## Copper-doped crystals: density of states near the Fermi level and distance to the site's neighbours

The table below holds density of states near the Fermi level and distance to the site's neighbours for 15 copper-doped crystals. All values were calculated with PBEsol using the unnamed plane-wave code.

```json
[
  {"crystal": "MoN", "crystal structure": "P6_3mc", "defect": "Cu-doped, cell of 32 atoms", "DOS within 0.4 eV of the Fermi level (states/eV per atom)": 0.438, "mean distance to neighbours (Å)": 2.1901},
  {"crystal": "TiCo2", "crystal structure": "cubic Laves", "defect": "Cu-doped, cell of 24 atoms", "DOS within 0.4 eV of the Fermi level (states/eV per atom)": 1.383, "mean distance to neighbours (Å)": 2.3458},
  {"crystal": "MoP", "crystal structure": "WC type", "defect": "Cu-doped, cell of 36 atoms", "DOS within 0.4 eV of the Fermi level (states/eV per atom)": 0.382, "mean distance to neighbours (Å)": 2.4470},
  {"crystal": "Fe2Co3Ni3", "crystal structure": "Pmmm", "defect": "Cu-doped, cell of 32 atoms", "DOS within 0.4 eV of the Fermi level (states/eV per atom)": 0.878, "mean distance to neighbours (Å)": 2.4825},
  {"crystal": "CoNi3Si4", "crystal structure": "Pm", "defect": "Cu-doped, cell of 32 atoms", "DOS within 0.4 eV of the Fermi level (states/eV per atom)": 0.287, "mean distance to neighbours (Å)": 2.4828},
  {"crystal": "MnNi9Pt2", "crystal structure": "Cmmm", "defect": "Cu-doped, cell of 24 atoms", "DOS within 0.4 eV of the Fermi level (states/eV per atom)": 1.335, "mean distance to neighbours (Å)": 2.4994},
  {"crystal": "Cr3Rh", "crystal structure": "Pm-3n", "defect": "Cu-doped, cell of 32 atoms", "DOS within 0.4 eV of the Fermi level (states/eV per atom)": 1.343, "mean distance to neighbours (Å)": 2.5001},
  {"crystal": "MnZnS2", "crystal structure": "P4/mmm", "defect": "Cu-doped, cell of 32 atoms", "DOS within 0.4 eV of the Fermi level (states/eV per atom)": 0.309, "mean distance to neighbours (Å)": 2.5037},
  {"crystal": "CoRu", "crystal structure": "P4/mmm", "defect": "Cu-doped, cell of 32 atoms", "DOS within 0.4 eV of the Fermi level (states/eV per atom)": 1.434, "mean distance to neighbours (Å)": 2.5589},
  {"crystal": "CdSe", "crystal structure": "rock salt", "defect": "Cu-doped, cell of 32 atoms", "DOS within 0.4 eV of the Fermi level (states/eV per atom)": 0.229, "mean distance to neighbours (Å)": 2.6612},
  {"crystal": "VIr3", "crystal structure": "I4/mmm", "defect": "Cu-doped, cell of 32 atoms", "DOS within 0.4 eV of the Fermi level (states/eV per atom)": 0.779, "mean distance to neighbours (Å)": 2.6870},
  {"crystal": "Ir3W", "crystal structure": "P6_3/mmc", "defect": "Cu-doped, cell of 24 atoms", "DOS within 0.4 eV of the Fermi level (states/eV per atom)": 0.570, "mean distance to neighbours (Å)": 2.7137},
  {"crystal": "Zr2Fe", "crystal structure": "I4/mcm", "defect": "Cu-doped, cell of 24 atoms", "DOS within 0.4 eV of the Fermi level (states/eV per atom)": 1.095, "mean distance to neighbours (Å)": 2.7438},
  {"crystal": "AgAu3", "crystal structure": "Cu3Au type", "defect": "Cu-doped, cell of 32 atoms", "DOS within 0.4 eV of the Fermi level (states/eV per atom)": 0.290, "mean distance to neighbours (Å)": 2.8336},
  {"crystal": "ZrTiSi2Ge2", "crystal structure": "C2", "defect": "Cu-doped, cell of 36 atoms", "DOS within 0.4 eV of the Fermi level (states/eV per atom)": 0.433, "mean distance to neighbours (Å)": 2.9096}
]
```

The largest distance to the site's neighbours belongs to Cu-doped ZrTiSi2Ge2 (2.9096 Å) and the smallest to Cu-doped MoN (2.1901 Å). In this set, distance to the site's neighbours does not follow density of states near the Fermi level in any clear way.